# Formation energy, volume per atom and minimum direct gap of crystals of three elements

For 8 crystals of three elements, the formation energy, volume per atom and minimum direct gap were calculated with PBEsol, using GPAW, and the results are collected in the following table. Of the quantities listed, only the mean atomic mass is independent of the calculations, since it is fixed by the formula.

```
crystal   structure  formation energy (eV/atom)  volume per atom (Å³)  mean atomic mass (u)  minimum direct gap (eV)
AlIn2As3       Imm2                       -0.28                 26.18                    80                    0.318
AlInSe3         R3c                       -0.62                 22.62                    76                    0.363
Zn2SeS        I-42d                       -0.74                 20.72                    60                    1.623
KNaBr2        P-3m1                       -1.74                 30.31                    55                    4.100
MgGeO3         Cmcm                       -2.11                  9.21                    29                    2.775
CsSrBr3        Pnma                       -2.17                 39.59                    92                    4.609
NaNbO3          R3c                       -2.58                 11.90                    33                    2.663
BaCa3O4        C2/m                       -2.82                 15.49                    40                    2.984
```

The minimum direct gap is largest for CsSrBr3, at 4.609 eV, and smallest for AlIn2As3, at 0.318 eV. The minimum direct gap and the formation energy move in opposite directions in most cases, though not in every pair of crystals. KNaBr2 departs from this trend. Its minimum direct gap is larger than that of NaNbO3 (4.100 eV against 2.663 eV), yet its formation energy is higher (-1.74 eV/atom against -2.58 eV/atom).